Computed electronic permittivity, elastic constant C44 and Debye temperature for crystals that contain hafnium

The table below lists the electronic permittivity, elastic constant C44 and Debye temperature of 10 crystals that contain hafnium, all of which were calculated with PBEsol in Quantum ESPRESSO 7.5.

```json
[
  {"crystal": "LiHfAlPd (F-43m)", "electronic relative permittivity": 20.0, "C44 (GPa)": 104.1, "elastic Debye temperature (K)": 392.64},
  {"crystal": "HfSiGe4N8 (R3m)", "electronic relative permittivity": 7.3, "C44 (GPa)": 106.4, "elastic Debye temperature (K)": 632.62},
  {"crystal": "Hf3Si3N8 (R3)", "electronic relative permittivity": 6.6, "C44 (GPa)": 71.5, "elastic Debye temperature (K)": 466.49},
  {"crystal": "HfSi5N8 (R-3m)", "electronic relative permittivity": 6.2, "C44 (GPa)": 179.1, "elastic Debye temperature (K)": 918.60},
  {"crystal": "HfSi5N8 (F-43m)", "electronic relative permittivity": 6.2, "C44 (GPa)": 187.0, "elastic Debye temperature (K)": 799.69},
  {"crystal": "HfNF (half-Heusler)", "electronic relative permittivity": 5.9, "C44 (GPa)": 54.2, "elastic Debye temperature (K)": 439.27},
  {"crystal": "HfO2 (fluorite)", "electronic relative permittivity": 5.2, "C44 (GPa)": 72.7, "elastic Debye temperature (K)": 500.64},
  {"crystal": "SrHfO3 (cubic perovskite)", "electronic relative permittivity": 4.4, "C44 (GPa)": 81.5, "elastic Debye temperature (K)": 510.02},
  {"crystal": "HfO2 (I4_1/amd)", "electronic relative permittivity": 4.1, "C44 (GPa)": 26.3, "elastic Debye temperature (K)": 335.88},
  {"crystal": "HfSiO4 (F-43m)", "electronic relative permittivity": 2.2, "C44 (GPa)": 28.9, "elastic Debye temperature (K)": 307.63}
]
```

Within the table, HfSi5N8 (R-3m) has the highest Debye temperature, at 918.60 K, while HfSiO4 has the lowest, at 307.63 K. A general tendency emerges from the data, in that a higher elastic constant C44 is usually found in crystals with a higher Debye temperature. Not all crystals follow the trend, as Hf3Si3N8 and LiHfAlPd show. The Debye temperature is higher for Hf3Si3N8 (466.49 K versus 392.64 K), but the elastic constant C44 of Hf3Si3N8, 71.5 GPa, is lower than that of LiHfAlPd, 104.1 GPa. For the 5 crystals that contain nitrogen, the mean Debye temperature is 651.33 K, and for all other crystals in the table it is 409.36 K.